Computed maximum gap near the Fermi level and maximum atomic spin moment of point defects in crystals that contain indium

This memo reports maximum gap near the Fermi level and maximum atomic spin moment for 7 point defects in crystals that contain indium. All values come from HSE03 calculations in the unnamed plane-wave code. The crystal structures come from an earlier relaxation with PBEsol.

```
crystal,crystal structure,defect,max. gap near the Fermi level (eV),max. spin moment of an atom (μB)
AlGa2InO6,Cm,"Cd-doped, cell of 30 atoms",3.000,0.26
MgAlInO4,R3m,"Hg-doped, cell of 28 atoms",1.486,0.24
ScInCu2O4,P-3m1,"Cu-on-In antisite, −1% biaxial strain in the (0001) plane, cell of 32 atoms",1.177,0.98
InBiC3N6,R3c,"Sn-doped, cell of 44 atoms",1.610,0.18
Y3ScAl4In4N12,P3m1,"In vacancy (site 1 of 2), cell of 23 atoms",1.815,0.35
Sc2GaInO6,R3,"Sc vacancy (site 1 of 2), cell of 39 atoms",3.762,0.62
Y6AlInN8,C2/m,"Y vacancy (site 3 of 3), cell of 31 atoms",1.397,0.40
```

In this set the maximum gap near the Fermi level does not follow the maximum atomic spin moment in any clear way. The Sc vacancy in Sc2GaInO6 tops the table in maximum gap near the Fermi level with 3.762 eV. The Cu-on-In antisite in ScInCu2O4 sits at the bottom with 1.177 eV.